## Maximum atomic spin moment and maximum gap near the Fermi level for a set of point defects in crystals that contain oxygen

The following table covers 9 point defects in crystals that contain oxygen. The maximum atomic spin moment and maximum gap near the Fermi level given there were calculated in the unnamed plane-wave code with HSEsol. All structures had first been relaxed with r2SCAN, and the calculations were made on those.

| crystal | crystal structure | defect | max. spin moment of an atom (μB) | max. gap near the Fermi level (eV) |
|---|---|---|---|---|
| MnHO2 | P2_1/c | N-doped, cell of 32 atoms | 3.303 | 1.943 |
| MnAlO3 | P-1 | N-doped, cell of 30 atoms | 3.275 | 2.445 |
| NaReO4 | I4_1/a | 6.25% N | 0.534 | 2.225 |
| BaCaW2O8 | I-4 | In-doped, cell of 48 atoms | 0.321 | 2.382 |
| K2WO4 | C2/m | K vacancy (site 2 of 2), cell of 27 atoms | 0.267 | 5.723 |
| Sn2O3 | – | Sb-doped, sheet, cell of 30 atoms | 0.186 | 1.200 |
| In2Ge2O7 | Fd-3m | Bi-doped, cell of 44 atoms | 0.184 | 0.858 |
| Sc3GaO6 | R-3 | Pb-doped, cell of 40 atoms | 0.183 | 2.449 |
| La4Zr3HfO14 | R-3m | H-doped, cell of 44 atoms | 0.087 | 3.751 |

The maximum gap near the Fermi level ranges from 0.858 eV for Bi-doped In2Ge2O7 to 5.723 eV for the K vacancy in K2WO4. Across these crystals, the maximum gap near the Fermi level and the maximum atomic spin moment vary without any clear relation to each other. For N-doped MnAlO3 and Pb-doped Sc3GaO6, the maximum gap near the Fermi level hardly differs (2.445 eV against 2.449 eV), while the maximum atomic spin moment differs clearly (3.275 μB against 0.183 μB).